Using MACE-MPA-0 as implemented in MACE, the elastic constant C11, shear modulus and elastic constant C13 were calculated for 12 crystals of space group P3m1. The results are shown below.

| crystal | C11 (GPa) | shear modulus (GPa) | C13 (GPa) |
|---|---|---|---|
| Zr2Hf2CN3 | 466.4 | 141.2 | 119.40 |
| VSi3C4 | 363.5 | 103.9 | 103.87 |
| TiCrC | 324.7 | 85.0 | 146.15 |
| TaVMo | 300.9 | 61.6 | 213.42 |
| Al5InAsN5 | 215.9 | 51.3 | 107.60 |
| CoNiPdSi6 | 220.4 | 43.3 | 142.67 |
| TaNbN2 | 280.6 | 42.8 | 195.79 |
| Al3SbP2 | 129.2 | 34.2 | 48.50 |
| Li2ZnSi3 | 104.8 | 28.4 | 44.39 |
| MgZn2HgS4 | 87.6 | 21.4 | 37.84 |
| SrCdSnH2 | 83.7 | 21.1 | 25.57 |
| MgHgO2 | 109.5 | 19.6 | 60.45 |

In this set, no crystal has an elastic constant C13 above that of TaVMo (213.42 GPa), and none has one below that of SrCdSnH2 (25.57 GPa). As a rule, the elastic constant C13 and the elastic constant C11 rise together here, although the rule need not hold for every pair. A case that runs against it is TaVMo, whose elastic constant C13 of 213.42 GPa exceeds the 119.40 GPa of Zr2Hf2CN3, while its elastic constant C11 of 300.9 GPa is lower than the value for Zr2Hf2CN3, 466.4 GPa. Another exception is found when we compare CoNiPdSi6 with VSi3C4. The elastic constant C13 of CoNiPdSi6 is higher, 142.67 GPa against 103.87 GPa, but its elastic constant C11 is lower: 220.4 GPa for CoNiPdSi6 and 363.5 GPa for VSi3C4.